This table holds calculated Young's modulus, effective electron mass and lattice parameter a for 7 crystals of space group Pm-3m that contain chlorine. The method was PBE, and the program was VASP.

```
crystal   Young's modulus (GPa)  electron mass (mₑ)  a (Å)
Ba3CaCl8                     26                 0.6   7.22
Cs3KCl4                      17                 0.4   6.95
CsK3Cl4                      20                 0.5   6.62
K3TlCl4                      22                 0.5   6.42
Na4I3Cl                      24                 0.3   6.37
Na4Br3Cl                     31                 0.3   5.95
Ag4Br3Cl                     23                 0.2   5.79
```

Of all entries, Ba3CaCl8 shows the largest effective electron mass, 0.6 mₑ. At the other end is Ag4Br3Cl, with 0.2 mₑ. A larger lattice parameter a usually goes with a larger effective electron mass in this table. The trend fails for Cs3KCl4 against K3TlCl4. Lattice parameter a: 6.95 Å and 6.42 Å. Effective electron mass: 0.4 mₑ and 0.5 mₑ. The effective electron mass of Cs3KCl4 is smaller despite the larger lattice parameter a. The lattice parameter a hardly separates K3TlCl4 (6.42 Å) from Na4I3Cl (6.37 Å). The effective electron mass does, at 0.5 mₑ and 0.3 mₑ.